## Effective hole mass and minimum direct gap across crystals with the cubic perovskite structure

The table below lists the effective hole mass and minimum direct gap of 7 crystals with the cubic perovskite structure, calculated with PBE in Quantum ESPRESSO 7.5.

| crystal | hole mass (mₑ) | minimum direct gap (eV) |
|---|---|---|
| TlPbI3 | 0.14 | 1.4 |
| CsPbI3 | 0.15 | 1.5 |
| KPbCl3 | 0.21 | 2.2 |
| CsPbCl3 | 0.22 | 2.2 |
| PbTiO3 | 0.45 | 1.7 |
| SiPbO3 | 0.50 | 3.3 |
| LaLuO3 | 0.68 | 2.4 |

Of all the crystals in the table, SiPbO3 has the largest minimum direct gap (3.3 eV) and TlPbI3 has the smallest minimum direct gap (1.4 eV). There is a general trend for the minimum direct gap and the effective hole mass to rise together, although it does not hold for every crystal. KPbCl3 goes against the trend when set beside PbTiO3. Its minimum direct gap is larger, 2.2 eV against 1.7 eV, while its effective hole mass is smaller, 0.21 mₑ against 0.45 mₑ. For the other crystals the mean minimum direct gap is 1.8 eV, whereas the 3 crystals that contain oxygen average 2.5 eV.